Table of change in volume per atom, substitution energy and distance to the site's neighbours for gold-doped crystals that contain sulfur

For 11 gold-doped crystals that contain sulfur, the change in volume per atom, substitution energy and distance to the site's neighbours were calculated in MACE 0.3.16 with MACE-MPA-0, and the table collects the results.

\begin{tabular}{lrrrrr}
\hline
crystal & crystal structure & defect & change in volume (\%) & substitution energy (eV) & mean distance to neighbours (Å) \\
\hline
MgHgS2 & P-4m2 & Au-doped, cell of 32 atoms & -0.7 & 0.9 & 2.5283 \\
ZnCd3Te2S2 & Cmm2 & Au-doped, cell of 32 atoms & 1.3 & 1.4 & 2.7797 \\
CdZnS2 & P-4m2 & Au-doped, −1.5\% biaxial strain in the (001) plane, cell of 32 atoms & 0.0 & 1.7 & 2.5171 \\
Zn2Cd4Se5S & P3m1 & Au-doped, cell of 36 atoms & 0.9 & 1.7 & 2.6636 \\
Zn2CdS3 & I-4m2 & Au-doped, cell of 30 atoms & -0.4 & 1.7 & 2.5090 \\
CdS & R3m & Au-doped, −0.75\% biaxial strain in the (111) plane, cell of 32 atoms & -0.2 & 1.8 & 2.5097 \\
Mg2ZnS3 & Immm & Au-doped, cell of 30 atoms & 2.8 & 1.9 & 2.6930 \\
Zn2CdSeS2 & P3m1 & Au-doped, cell of 24 atoms & 1.4 & 1.9 & 2.5739 \\
Mg2Cd4SeS5 & P3m1 & Au-doped, cell of 36 atoms & 0.1 & 3.1 & 2.5922 \\
MgCd3S4 & R3m & Au-doped, cell of 32 atoms & 0.3 & 3.4 & 2.5534 \\
Mg2SnS4 & Pnma & Au-doped, cell of 28 atoms & 0.4 & 3.7 & 2.6848 \\
\hline
\end{tabular}

The distance to the site's neighbours ranged from 2.5090 Å for Au-doped Zn2CdS3 to 2.7797 Å for Au-doped ZnCd3Te2S2. Where the distance to the site's neighbours was larger, the change in volume per atom was usually larger too. One exception was Au-doped Mg2SnS4: its distance to the site's neighbours was larger than that of Au-doped Zn2CdSeS2 (2.6848 Å against 2.5739 Å), yet its change in volume per atom was smaller (0.4 % against 1.4 %). A close match in distance to the site's neighbours between Au-doped Mg2ZnS3 and Au-doped Mg2SnS4, 2.6930 Å and 2.6848 Å, did not carry over to the change in volume per atom, which was 2.8 % and 0.4 %. The defects were neutral, and their energies were for atoms exchanged with the pure elements.